We calculated the densities of states near the Fermi level of 9 crystals of space group R-3m with SCAN, using VASP 6.6.1. The table collects the results. The geometries come from an earlier relaxation with PBEsol, not from the method used for the values. Mean atomic mass is given for reference. It is determined by the formula, not computed.

| crystal | DOS within 0.2 eV of the Fermi level (states/eV per atom) | mean atomic mass (u) |
|---|---|---|
| PdPt3 | 1.6 | 172.91 |
| Lu2BiSb | 0.1 | 170.17 |
| Lu2BiAs | 0.2 | 158.46 |
| Lu2BiP | 0.3 | 147.47 |
| Zr2Ta3C5 | 0.3 | 78.54 |
| Zr2Hf3C5 | 0.1 | 77.80 |
| Ni3Pd | 1.1 | 70.62 |
| K4PbP2 | 0.9 | 60.79 |
| V2N | 0.7 | 38.63 |

Between the density of states near the Fermi level and the mean atomic mass there is no clear pattern here. In Lu2BiP 0.3 states/eV per atom, Lu2BiAs 0.2 states/eV per atom, Lu2BiSb 0.1 states/eV per atom, one element moves down its group and the density of states near the Fermi level decreases step by step.